This table holds calculated density, formation energy, elastic constant C12 and elastic constant C44 for 15 crystals that contain copper. The method was SevenNet-l3i5, and the program SevenNet.

```
crystal              density (g/cm³)  formation energy (eV/atom)  C12 (GPa)  C44 (GPa)
Al5Cu3Ru2 (P4/mmm)              6.55                     -0.4685      136.6         49
CoNiCu (I4mm)                   9.00                      0.0279       94.8        120
Cu3AuSn4 (P-3m1)                8.80                     -0.0601       69.0         27
Sr2Cu2SeSF2 (P4mm)              5.23                     -2.0711       30.3         28
NbCo3Cu3Os (P-4m2)             10.87                      0.2100      182.1         50
LiCuCl2 (P4/mmm)                3.50                     -1.0473       27.1         22
Cu3Ru5 (Im-3m)                 10.83                      0.3993      237.3        125
Al4CuRu (I422)                  4.84                     -0.4099      117.2         30
ScVCu2 (P4/mmm)                 6.02                     -0.0047      119.2         61
Ga3InCu4O8 (P-3m1)              6.08                     -1.2513       87.1         29
Zr3Cu3PdSi2 (P-62m)             7.23                     -0.6156       79.9         77
MgAl4CuO8 (F-43m)               3.94                     -2.6246      167.4        101
TiGaCu6 (P4/mmm)                8.07                     -0.0667       99.1         56
CaLiAlCu (F-43m)                3.15                     -0.0821       42.2         25
Al2Cu2Ag (R3m)                  6.59                     -0.0871       87.2         33
```

Of all entries, Cu3Ru5 has the highest elastic constant C44 (125 GPa) and LiCuCl2 the lowest (22 GPa). As a tendency, the crystals whose elastic constant C44 is higher also show a higher elastic constant C12. An exception is found in CoNiCu and NbCo3Cu3Os: the elastic constant C44 of CoNiCu is higher (120 GPa against 50 GPa), but its elastic constant C12 of 94.8 GPa is lower than the 182.1 GPa of NbCo3Cu3Os.